## Crystals that contain gallium and their band gaps

For 15 crystals that contain gallium, the band gaps were obtained from PBE calculations carried out with CP2K, and the results are collected in the following table. Before the calculations, the structures were relaxed with PBEsol. Unlike the other columns, the mean atomic mass is determined by the formula alone and was not calculated.

| crystal | structure | band gap (eV) | mean atomic mass (u) |
|---|---|---|---|
| AlGaInB5N8 | Pm | 2.63 | 24 |
| ScAlGa2N4 | P-42m | 2.58 | 33 |
| NbGaO4 | Pmc2_1 | 2.07 | 38 |
| GaAlN2 | R-3m | 1.99 | 31 |
| Al2GaAsP2 | Imm2 | 1.45 | 43 |
| Y3AlGaN5 | Cm | 0.98 | 43 |
| YGaN2 | P3m1 | 0.97 | 47 |
| Ga2In3P5 | R3m | 0.70 | 64 |
| AlGa4In2As7 | Imm2 | 0.25 | 76 |
| AlGa2InBi2As2 | Pm | 0.00 | 106 |
| GaInTe2 | I4/mcm | 0.00 | 110 |
| Ga2InSb2As | Imm2 | 0.00 | 95 |
| AlGaIn2Se6 | P-6m2 | 0.00 | 80 |
| ScGa2Mo | Pmm2 | 0.00 | 70 |
| Ga4Te | P-42_1c | 0.00 | 81 |

A larger band gap is usually accompanied by a lower mean atomic mass in this table. An exception is ScAlGa2N4 compared with GaAlN2. Its band gap is larger: 2.58 eV versus 1.99 eV. Its mean atomic mass is higher: 33 u versus 31 u.

Calculations with PBE tend to give band gaps below the measured values.